For 15 crystals of two elements, I calculated the volume per atom and density with PET-MAD-S 1.6 in UPET 0.3.1, and the results are in the table below. Keep in mind that the mean atomic mass comes from the formula, not from the calculations.

| crystal | volume per atom (Å³) | mean atomic mass (u) | density (g/cm³) |
|---|---|---|---|
| InPt3 (Cu3Au type) | 16.19 | 175.0 | 18.0 |
| CdAu3 (P6_3/mmc) | 18.22 | 175.8 | 16.0 |
| AgPt (CsCl type) | 16.38 | 151.5 | 15.4 |
| CuPd (R-3m) | 13.37 | 85.0 | 10.6 |
| YRh2 (cubic Laves) | 17.70 | 98.2 | 9.2 |
| CrMo (Cmmm) | 13.59 | 74.0 | 9.0 |
| Li2Pt (P6/mmm) | 13.34 | 69.7 | 8.7 |
| Zn2Ge (cubic Laves) | 16.28 | 67.8 | 6.9 |
| Sb2O5 (P2_1/c) | 11.50 | 46.2 | 6.7 |
| RuO2 (I4_1/amd) | 11.86 | 44.4 | 6.2 |
| Al2Ga (Cmcm) | 16.22 | 41.2 | 4.2 |
| Rb2O (antifluorite) | 25.73 | 62.3 | 4.0 |
| Li9Sn4 (P6_3/mmc) | 18.92 | 41.3 | 3.6 |
| Si11Sn (C222) | 16.40 | 35.6 | 3.6 |
| MgAl2 (P-3m1) | 17.92 | 26.1 | 2.4 |

Looking at density, InPt3 comes out highest at 18.0 g/cm³ and MgAl2 lowest at 2.4 g/cm³. Crystals with a higher density mostly have a higher mean atomic mass as well, though not in every case. RuO2 doesn't follow this. Its density is higher than that of Rb2O (6.2 g/cm³ against 4.0 g/cm³), yet its mean atomic mass, 44.4 u, is lower than the 62.3 u of Rb2O. Volume per atom explains it: 25.73 Å³ for Rb2O against 11.86 Å³ for RuO2. Dividing the heavier mean mass of Rb2O by that larger volume still leaves it with the lower density. The 3 crystals that contain platinum have a mean density of 14.0 g/cm³, and the others one of 6.9 g/cm³.